Crystals of space group R-3 that contain oxygen: minimum direct gaps

Here we look at 12 crystals of space group R-3 that contain oxygen. Their minimum direct gaps were calculated with WC, using FLEUR MaX-R8.1, and are collected in the table. The structures were not relaxed with the same method: that step was done earlier with r2SCAN. Keep in mind that the mean atomic mass needs no calculation of this kind, since the formula alone fixes it.

| crystal | mean atomic mass (u) | minimum direct gap (eV) |
|---|---|---|
| MgSiO3 | 20 | 6.28 |
| NaNbO3 | 33 | 4.13 |
| KNbO3 | 36 | 4.05 |
| LiNbO3 | 30 | 3.97 |
| La2O3 | 65 | 3.78 |
| SrTiO3 | 37 | 3.71 |
| LiSbO3 | 35 | 3.32 |
| Ba2TaBiO6 | 76 | 2.54 |
| In6WO12 | 56 | 2.07 |
| GaInO3 | 47 | 1.85 |
| LiBiO3 | 53 | 1.51 |
| CdSnO3 | 56 | 1.22 |

Crystals with a larger minimum direct gap mostly have a lower mean atomic mass. A case that runs against it is La2O3, whose minimum direct gap of 3.78 eV exceeds the 1.85 eV of GaInO3, while its mean atomic mass of 65 u is higher than the value for GaInO3, 47 u. We see the same departure from the trend for Ba2TaBiO6 and LiBiO3. Although Ba2TaBiO6 has a larger minimum direct gap than LiBiO3 (2.54 eV versus 1.51 eV), its mean atomic mass (76 u) is higher than that of LiBiO3 (53 u).